Data for crystals of space group F-43m: lattice parameter a, maximum zone-centre phonon frequency without LO shift and density

For 6 crystals of space group F-43m, the lattice parameter a, maximum zone-centre phonon frequency without LO shift and density were calculated with optB86b-vdW, using VASP. The values are given in the table below.

```json
[
  {"crystal": "LiMgAuPd", "a (Å)": 6.34, "max. phonon at Γ, no LO shift (cm⁻¹)": 362, "density (g/cm³)": 8.727},
  {"crystal": "Li2CdIr", "a (Å)": 6.29, "max. phonon at Γ, no LO shift (cm⁻¹)": 372, "density (g/cm³)": 8.521},
  {"crystal": "Li2ZnIr", "a (Å)": 5.97, "max. phonon at Γ, no LO shift (cm⁻¹)": 427, "density (g/cm³)": 8.457},
  {"crystal": "LiMgHgPd", "a (Å)": 6.47, "max. phonon at Γ, no LO shift (cm⁻¹)": 341, "density (g/cm³)": 8.301},
  {"crystal": "HfSiO4", "a (Å)": 8.23, "max. phonon at Γ, no LO shift (cm⁻¹)": 1064, "density (g/cm³)": 3.228},
  {"crystal": "ZrSiO4", "a (Å)": 8.28, "max. phonon at Γ, no LO shift (cm⁻¹)": 1043, "density (g/cm³)": 2.147}
]
```

Crystals with a larger lattice parameter a mostly have a lower density. An exception is found in LiMgAuPd and Li2ZnIr: LiMgAuPd has the larger lattice parameter a of the two (6.34 Å against 5.97 Å), yet its density is higher than that of Li2ZnIr (8.727 g/cm³ against 8.457 g/cm³). Of the crystals listed, ZrSiO4 has the largest lattice parameter a, at 8.28 Å, and Li2ZnIr the smallest, at 5.97 Å.